**Calculated maximum atomic spin moment, band gap on the k-point mesh and formation energy of crystals of three elements**

The table below gives the maximum atomic spin moment, band gap on the k-point mesh and formation energy of 12 crystals of three elements, as calculated with PBE+U in VASP. Gaps under 0.1 eV are given as zero. It should be understood that the mean atomic mass follows from the formula and is not a calculated result.

| crystal | structure | max. spin moment of an atom (μB) | gap on the k-point mesh (eV) | mean atomic mass (u) | formation energy (eV/atom) |
|---|---|---|---|---|---|
| CdCo2O4 | spinel | 0.0 | 2.0 | 42.04 | −1.35 |
| Cr3Cu2O7 | P2_1/m | 2.9 | 0.0 | 32.92 | −1.65 |
| Mn3AgO6 | Cc | 3.9 | 0.5 | 36.87 | −1.64 |
| MnRh2O4 | spinel | 4.6 | 1.1 | 46.39 | −1.41 |
| Gd5Al2Sb6 | Pbam | 7.1 | 0.0 | 120.83 | −0.77 |
| EuMgGa | Pnma | 6.8 | 0.0 | 82.00 | −0.34 |
| Gd6Cd4Ni13 | Im-3m | 6.9 | 0.0 | 93.75 | −0.29 |
| LuFeO3 | Cc | 4.3 | 1.8 | 55.76 | −2.94 |
| Li5V2O6 | Cc | 1.9 | 1.4 | 17.89 | −2.33 |
| Ni2Sn2O7 | Fd-3m | 1.5 | 0.0 | 42.44 | −1.43 |
| LiGdF4 | Cmcm | 6.8 | 7.2 | 40.03 | −3.99 |
| SrCoF5 | C2/c | 3.3 | 2.3 | 34.51 | −3.12 |

Taken as a whole, the table shows a larger maximum atomic spin moment for crystals whose mean atomic mass is higher. An exception is found in CdCo2O4 and Cr3Cu2O7. The mean atomic mass of CdCo2O4 is higher (42.04 u against 32.92 u), but its maximum atomic spin moment, at 0.0 μB, is smaller than that of Cr3Cu2O7, at 2.9 μB. Of the crystals in the table, Gd5Al2Sb6 has the largest maximum atomic spin moment, at 7.1 μB, and CdCo2O4 the smallest, at 0.0 μB.